The table below covers 17 crystals that contain sulfur. The mean nearest-neighbour distance, Young's modulus, formation energy and bulk modulus in it were calculated with MACE-MPA-0, using MACE 0.3.16. Some of these crystals exist only on paper, and calculations like these cannot tell us which of them can be made.

| crystal | mean nearest-neighbour distance (Å) | Young's modulus (GPa) | formation energy (eV/atom) | bulk modulus (GPa) |
|---|---|---|---|---|
| Mg2Zn2TeS3 (Amm2) | 2.4512 | 49.81 | −0.9432 | 50.69 |
| Hf4CS2N (P-31m) | 2.3693 | 253.84 | −1.4830 | 172.17 |
| AlInS3 (R-3c) | 2.4340 | 65.48 | −0.6670 | 75.63 |
| Al2In2S3O3 (R3) | 2.1621 | 53.55 | −1.3416 | 86.69 |
| PdPtS2 (Pmm2) | 2.3393 | 71.27 | −0.4321 | 107.65 |
| BaMgSO (Cmcm) | 2.3387 | 76.61 | −2.2164 | 54.08 |
| LuYS3 (R32) | 2.6872 | 71.76 | −2.0707 | 69.48 |
| Hg4TeSe2S (P3m1) | 2.6985 | 35.77 | −0.1710 | 39.35 |
| Ga4SiGeS2 (I-4) | 2.4055 | 66.41 | −0.2695 | 60.09 |
| Zn5SeS4 (Cm) | 2.3700 | 78.99 | −0.7926 | 67.78 |
| Pb4SeS3 (Pm-3m) | 3.0386 | 61.40 | −0.5454 | 48.15 |
| Sr2TiMoS6 (I4/m) | 2.5395 | 72.23 | −1.2646 | 71.99 |
| K2Pt4Se3S3 (Cm) | 2.5533 | 36.87 | −0.6677 | 28.59 |
| Mg4As2S (P4/mmm) | 2.6468 | 62.25 | −0.5952 | 51.56 |
| Pb4Te2SeS (P4/mmm) | 3.1437 | 52.54 | −0.4397 | 40.12 |
| LaAuS2 (Pnnm) | 2.4783 | 40.18 | −1.4155 | 45.66 |
| ZnHg3Se2S2 (P3m1) | 2.5601 | 35.13 | −0.2811 | 43.69 |

For mean nearest-neighbour distance, the two ends are Pb4Te2SeS at 3.1437 Å and Al2In2S3O3 at 2.1621 Å. A crystal with a larger mean nearest-neighbour distance here usually has a lower bulk modulus, though it isn't a strict rule. If you compare AlInS3 with BaMgSO, it goes against the trend. AlInS3 has the larger mean nearest-neighbour distance (2.4340 Å against 2.3387 Å), and still its bulk modulus (75.63 GPa) is higher than that of BaMgSO (54.08 GPa). For Hf4CS2N and Ga4SiGeS2 the mean nearest-neighbour distance hardly differs (2.3693 Å and 2.4055 Å), while the bulk modulus clearly does (172.17 GPa and 60.09 GPa).